# Crystals of two elements: calculated density, mean nearest-neighbour distance and formation energy

Calculated values of density, mean nearest-neighbour distance and formation energy are reported here for 9 crystals of two elements. They were obtained with VASP 6.6.1 at the TPSS level. The mean atomic mass listed in the table is not a calculated quantity but follows directly from the chemical formula.

| crystal | density (g/cm³) | mean nearest-neighbour distance (Å) | formation energy (eV/atom) | mean atomic mass (u) |
|---|---|---|---|---|
| TiIr3 (Cu3Au type) | 18.073 | 2.727 | -0.7309 | 156.13 |
| LiBi (R-3m) | 7.568 | 3.042 | -0.3821 | 107.96 |
| TiIn (Pmma) | 7.141 | 2.892 | -0.1323 | 81.34 |
| Ge3C (Imm2) | 5.415 | 2.046 | 0.4062 | 57.48 |
| GeC7 (Cm) | 4.440 | 1.606 | 0.7007 | 19.59 |
| In2S3 (Cc) | 3.921 | 2.483 | -0.5588 | 65.16 |
| YC6 (Pm-3m) | 3.897 | 1.545 | 1.9667 | 23.00 |
| Si5Sn (P3m1) | 3.189 | 2.392 | 0.1183 | 43.19 |
| SiC (Cm) | 3.142 | 1.824 | 0.2567 | 20.05 |

On the whole, the mean nearest-neighbour distance tends to be smaller where the formation energy is higher. The trend does not hold for LiBi and TiIr3. The formation energy is higher for LiBi (-0.3821 eV/atom) than for TiIr3 (-0.7309 eV/atom), but the mean nearest-neighbour distance of LiBi, 3.042 Å, is larger than the 2.727 Å of TiIr3.

A comparison of TiIn with In2S3 gives a further counter-example. Despite its higher formation energy (-0.1323 eV/atom, against -0.5588 eV/atom for In2S3), TiIn shows a mean nearest-neighbour distance of 2.892 Å, which is larger than the value of 2.483 Å obtained for In2S3. The mean formation energy is 0.8326 eV/atom for the 4 crystals that contain carbon and -0.3372 eV/atom for those that do not. Across the table, the formation energy is highest for YC6 (1.9667 eV/atom) and lowest for TiIr3 (-0.7309 eV/atom).